The transverse speed of sound, longitudinal speed of sound, formation energy and Poisson's ratio tabulated here were calculated for 12 crystals that contain fluorine. The calculations used PET-MAD-S 1.6 and were run in UPET.

```
crystal    structure  transverse speed of sound (km/s)  longitudinal speed of sound (km/s)  formation energy (eV/atom)  Poisson's ratio
K2CaMgF6       Fm-3m                              3.31                                6.04                      -3.662           0.2858
CaPbF4          R-3m                              2.26                                4.49                      -3.409           0.3316
CaCdF4          Pmmn                              2.63                                5.43                      -3.396           0.3477
Cs2SrPbF6      Fm-3m                              1.94                                3.68                      -3.210           0.3085
CaPb3F8        Pm-3m                              2.04                                4.06                      -2.999           0.3323
BaYSe2F       P4/mmm                              2.57                                4.54                      -2.896           0.2655
RbKCd2F6       Fm-3m                              2.39                                4.69                      -2.721           0.3240
GeSn3F8           C2                              1.20                                2.27                      -2.354           0.3082
TlSbF8          Amm2                              1.69                                3.52                      -2.227           0.3512
CaCdPF        P4/nmm                              2.21                                4.48                      -1.955           0.3392
Sr4H7F         P-43m                              3.17                                5.08                      -1.098           0.1786
CuSnPF        P4/mmm                              2.52                                4.64                      -0.725           0.2916
```

No clear relationship between the formation energy and the longitudinal speed of sound emerges from this table. Among the crystals that contain calcium, 5 in all, the mean formation energy comes to -3.084 eV/atom, whereas the other entries give a mean of -2.176 eV/atom. The formation energy ranges from -3.662 eV/atom for K2CaMgF6 up to -0.725 eV/atom for CuSnPF.